**Calculated mean nearest-neighbour distance and density of states near the Fermi level for films with (0001) faces that contain copper**

For 10 films with (0001) faces that contain copper, mean nearest-neighbour distance and density of states near the Fermi level were calculated with PBE in VASP 6.6.1 and are given in the table.

| crystal | crystal structure | film | mean nearest-neighbour distance (Å) | DOS within 0.2 eV of the Fermi level (states/eV per atom) |
|---|---|---|---|---|
| Cu5Ag2(0001) | – | 15 Å, Ag at the surface | 2.563 | 0.3 |
| Cu5Au2(0001) | – | 15 Å, Au at the surface | 2.564 | 0.3 |
| Al3Cu2(0001) | P-3m1 | 20.2 Å | 2.497 | 0.3 |
| Cu(0001) | – | 15 Å, Cu at the surface | 2.554 | 0.3 |
| Cu2Ag(0001) | – | 7 Å, Cu at the surface | 2.723 | 0.4 |
| GaCu3(0001) | P6_3/mmc | 8.5 Å | 2.609 | 0.4 |
| Cu5Pd2(0001) | – | 15 Å, Pd at the surface | 2.568 | 0.4 |
| Cu3Sn(0001) | P6_3/mmc | 6.5 Å | 2.656 | 0.4 |
| Co2Cu(0001) | – | 12 Å, Cu at the surface | 2.452 | 0.8 |
| CoCu2(0001) | P-3m1 | 19.0 Å | 2.520 | 0.8 |

At the top of the range in mean nearest-neighbour distance stood Cu2Ag(0001) with 2.723 Å, and at the bottom Co2Cu(0001) with 2.452 Å. The density of states near the Fermi level and the mean nearest-neighbour distance did not follow each other in any clear way here.